The band gap, electron affinity and ionisation energy shown below for 13 films that contain chlorine were calculated with LAK, with every run done in VASP 6.6.1. The crystal structures used here had been relaxed beforehand with PBEsol.

| crystal | crystal structure | film | band gap (eV) | electron affinity (eV) | ionisation energy (eV) |
|---|---|---|---|---|---|
| LiCl(001) | rock salt | 10.2 Å | 6.8 | 0.766 | 7.55 |
| SrCl2(010) | – | 13 Å, Cl at the surface | 5.6 | 2.360 | 7.96 |
| NaCl(110) | rock salt | 11.9 Å | 5.1 | 1.537 | 6.68 |
| RbCl(110) | CsCl type | 11.0 Å | 5.1 | 0.743 | 5.87 |
| Cs2BrCl(11-20) | R-3m | 7.5 Å | 4.3 | 1.259 | 5.58 |
| BaHCl(100) | – | 9 Å, Ba at the surface | 4.2 | 0.954 | 5.11 |
| Li3ICl2(100) | I4/mmm | 11.6 Å | 3.7 | 1.665 | 5.34 |
| Al2Ga2P3Cl3(100) | – | 10 Å, P at the surface | 1.9 | 3.845 | 5.79 |
| Al2Ga2SbP2Cl3(100) | – | 10 Å, Sb at the surface | 1.8 | 3.466 | 5.24 |
| BaPCl(010) | Cc | 4.7 Å | 1.7 | 2.177 | 3.92 |
| AgBi2S3Cl(010) | P2_1/m | 9.9 Å | 1.5 | 3.874 | 5.38 |
| Mg2AsCl(11-20) | R3m | 6.5 Å | 1.1 | 3.675 | 4.79 |
| Ge4Cl(0001) | – | 13 Å, H-capped, Cl at the surface | 0.8 | 5.388 | 6.15 |

Where the band gap is larger, the electron affinity is usually smaller. The trend has exceptions. SrCl2(010) has a larger band gap than BaHCl(100) (5.6 eV against 4.2 eV), yet its electron affinity, 2.360 eV, is larger than that of BaHCl(100), 0.954 eV. The largest electron affinity in the table, 5.388 eV, is found for Ge4Cl(0001). At the other end, RbCl(110) has the smallest electron affinity, 0.743 eV.